# Results for crystals that contain tin: band gap and formation energy

This section reports band gap and formation energy of 8 crystals that contain tin, computed with PBEsol in Quantum ESPRESSO 7.5. Mean atomic masses follow from the formula of each crystal and are not results of the calculations.

\begin{tabular}{lrrrr}
\hline
crystal & structure & band gap (eV) & formation energy (eV/atom) & mean atomic mass (u) \\
\hline
SiGe2SnO8 & Cmmm & 1.78 & -1.9394 & 35 \\
BaMgSn2O6 & P4/mmm & 1.26 & -1.9249 & 50 \\
Mg2Sn3O5 & R3m & 0.00 & -1.5997 & 48 \\
Zn3Sn2O5 & R3m & 0.21 & -1.2369 & 51 \\
Zr5Sn3 & P6\_3/mcm & 0.00 & -0.6404 & 102 \\
TiSnSe4 & I-4 & 0.45 & -0.5254 & 80 \\
Cu3Sn & Pmmn & 0.00 & -0.0180 & 77 \\
Si8GeSn3 & Cm & 0.00 & 0.1260 & 54 \\
\hline
\end{tabular}

The formation energy and the band gap broadly move in opposite directions: a higher formation energy usually comes with a smaller band gap. TiSnSe4 and Mg2Sn3O5 do not follow this tendency. TiSnSe4 has the higher formation energy (-0.5254 eV/atom against -1.5997 eV/atom), but its band gap (0.45 eV) is larger than that of Mg2Sn3O5 (0.00 eV). The mean band gap is 0.81 eV over the 4 crystals that contain oxygen and 0.11 eV over all other entries.